Results for crystals that contain silicon: densities

We calculated the densities of 13 crystals that contain silicon. The calculations used optB88-vdW and were run in VASP. Unlike the other columns, the mean atomic mass was not calculated. It is taken from the formula.

```
crystal    structure  density (g/cm³)  mean atomic mass (u)
Pt8Si7Ge          Cm           12.019                 114.4
W4Si3Ge5        Imm2           10.992                  98.6
PdPtSi2       P2_1/m            9.631                  89.4
W3MoSi8         C2/m            8.743                  72.7
NiPt2Si6        Immm            7.294                  68.6
PtSi2SnC2       Imm2            7.576                  65.7
LaRhSi3         I4mm            5.901                  65.2
SiGe3          P-4m2            4.399                  61.5
TiTaSi4         F222            6.461                  56.9
Si3Sn           Fmm2            3.347                  50.7
Cr3Si          Pm-3n            6.694                  46.0
V2NiSi6         Immm            4.192                  36.6
CaAl2Si2       P-3m1            2.363                  30.0
```

Crystals with a higher density mostly have a higher mean atomic mass as well. Compare Cr3Si with SiGe3. The density is 6.694 g/cm³ for Cr3Si and 4.399 g/cm³ for SiGe3. The mean atomic mass is 46.0 u for Cr3Si and 61.5 u for SiGe3, so it is lower for the crystal with the higher density. The volume per atom of SiGe3 is 23.21 Å³. For Cr3Si it is 11.41 Å³. This larger volume makes SiGe3 the less dense crystal, despite its heavier atoms.